## Table of electron affinity, mean nearest-neighbour distance, minimum direct gap and surface energy for films with (110) faces

The following electron affinity, mean nearest-neighbour distance, minimum direct gap and surface energy of 15 films with (110) faces were calculated with Quantum ESPRESSO 7.5 at the PBEsol level.

\begin{tabular}{lrrrrrr}
\hline
crystal & crystal structure & film & electron affinity (eV) & mean nearest-neighbour distance (Å) & minimum direct gap (eV) & surface energy (J/m²) \\
\hline
AlN(110) & rock salt & 11.5 Å & 3.41 & 1.96 & 1.176 & 3.37 \\
YN(110) & rock salt & 6.9 Å & 1.91 & 2.22 & 0.984 & 2.19 \\
ZrHfO4(110) & I4\_1/a & 5.4 Å & 2.39 & 2.06 & 2.901 & 1.77 \\
ZrSiO4(110) & F-43m & 8.8 Å & 4.79 & 1.67 & 1.120 & 1.46 \\
Sc3AlInN5(110) & I4mm & 4.4 Å & 3.10 & 2.08 & 0.730 & 1.12 \\
ZrNF(110) & half-Heusler & 7.3 Å & 2.02 & 2.08 & 3.348 & 0.87 \\
TiO2(110) & P4\_2/mnm & 16.2 Å & 5.65 & 1.89 & 1.674 & 0.70 \\
Pb3SeS2(110) & I4/mmm & 9.0 Å & 3.62 & 2.88 & 0.798 & 0.30 \\
CdTe(110) & zinc blende & 6.9 Å & 3.76 & 2.78 & 1.488 & 0.29 \\
CsSrCl3(110) & Cmcm & 16.5 Å & 1.92 & 2.93 & 4.773 & 0.27 \\
ZnCd2Te3(110) & Cmc2\_1 & 13.2 Å & 3.85 & 2.67 & 1.443 & 0.25 \\
RbBr(110) & CsCl type & 14.4 Å & 1.56 & 3.49 & 3.704 & 0.17 \\
CsCl(110) & CsCl type & 23.0 Å & 0.91 & 3.49 & 4.555 & 0.17 \\
NaAgCl2(110) & P4/mmm & 5.5 Å & 3.66 & 2.69 & 2.701 & 0.17 \\
Hg2TeSe(110) & Pmc2\_1 & 7.7 Å & 4.48 & 2.64 & 0.591 & 0.13 \\
\hline
\end{tabular}

The surface energies span 0.13 J/m² (Hg2TeSe(110)) to 3.37 J/m² (AlN(110)). Where the surface energy is higher, the mean nearest-neighbour distance is mostly smaller. Compare YN(110) with TiO2(110): the surface energy is 2.19 J/m² against 0.70 J/m², while the mean nearest-neighbour distance is 2.22 Å against 1.89 Å, so the mean nearest-neighbour distance of YN(110) is larger despite its higher surface energy. The 4 crystals that contain nitrogen have a mean surface energy of 1.89 J/m², the others one of 0.52 J/m².